For 9 aluminium-doped crystals, the change in volume per atom and distance to the site's neighbours were determined by calculation. The method was EAM and the code was LAMMPS 22 Jul 2025.

```
crystal	crystal structure	defect	change in volume (%)	mean distance to neighbours (Å)
Au2Pb	cubic Laves	Al-doped, cell of 24 atoms	-1.534	3.2770
Cu	hcp	Al-doped, +1.5% biaxial strain in the (0001) plane, cell of 36 atoms	-0.336	2.5650
Ag	fcc	Al-doped, cell of 27 atoms	-0.209	2.8873
Au	fcc	Al-doped, cell of 27 atoms	0.051	2.8944
Pd	fcc	Al-doped, cell of 27 atoms	0.434	2.7644
W	bcc	Al-doped, cell of 32 atoms	0.520	2.7492
FeNi3	Cu3Au type	Al-doped, cell of 32 atoms	0.761	2.5475
CoPt	P4/mmm	Al-doped, cell of 32 atoms	1.038	2.6799
Ni7Pt	Fm-3m	Al-doped, cell of 32 atoms	1.253	2.5540
```

On the whole, the data show an inverse tendency, with a smaller change in volume per atom mostly found alongside a larger distance to the site's neighbours. One exception is Al-doped Pd relative to Al-doped Cu. The distance to the site's neighbours is 2.7644 Å for Al-doped Pd and 2.5650 Å for Al-doped Cu, but the change in volume per atom of Al-doped Pd, 0.434 %, is larger than the -0.336 % of Al-doped Cu.